Here we look at 11 crystals that contain iridium. For each one, the table gives the density of states near the Fermi level, density and mean nearest-neighbour distance as calculated with HISS using the unnamed code.

| crystal | structure | DOS within 0.2 eV of the Fermi level (states/eV per atom) | density (g/cm³) | mean nearest-neighbour distance (Å) |
|---|---|---|---|---|
| Ni2Ir7 | P-31m | 0.711 | 20.467 | 2.6024 |
| IrRu3 | P6_3/mmc | 0.636 | 15.598 | 2.6236 |
| Cu2Ir | CdI2 type | 0.500 | 13.876 | 2.5763 |
| Al2PtIr | Heusler | 0.491 | 13.333 | 2.6134 |
| TiIr3 | Cu3Au type | 0.410 | 18.576 | 2.7025 |
| IrO2 | rutile | 0.360 | 12.028 | 1.9380 |
| Al2CuIr | Heusler | 0.279 | 9.706 | 2.5818 |
| Al7Ir | Cmmm | 0.268 | 5.281 | 2.7119 |
| Ti5Ir3 | P4/mmm | 0.203 | 11.349 | 2.6697 |
| Al2CoIr | Heusler | 0.201 | 10.383 | 2.5118 |
| Al2RhIr | Heusler | 0.180 | 11.107 | 2.5687 |

- One trend stands out: when the density is higher, the density of states near the Fermi level is in most cases higher too.
- Exceptions do occur, such as Al2RhIr compared with Al7Ir. With 11.107 g/cm³ against 5.281 g/cm³, Al2RhIr has the higher density, but its density of states near the Fermi level (0.180 states/eV per atom) is lower than that of Al7Ir (0.268 states/eV per atom).
- For a further exception, take TiIr3 and Cu2Ir. You would expect TiIr3, with the higher density of 18.576 g/cm³ against 13.876 g/cm³, to follow the trend. Its density of states near the Fermi level, however, is lower: 0.410 states/eV per atom for TiIr3 compared with 0.500 states/eV per atom for Cu2Ir.
- Of the crystals listed, 5 contain aluminium. Their mean density of states near the Fermi level is 0.284 states/eV per atom, while the others have a mean of 0.470 states/eV per atom.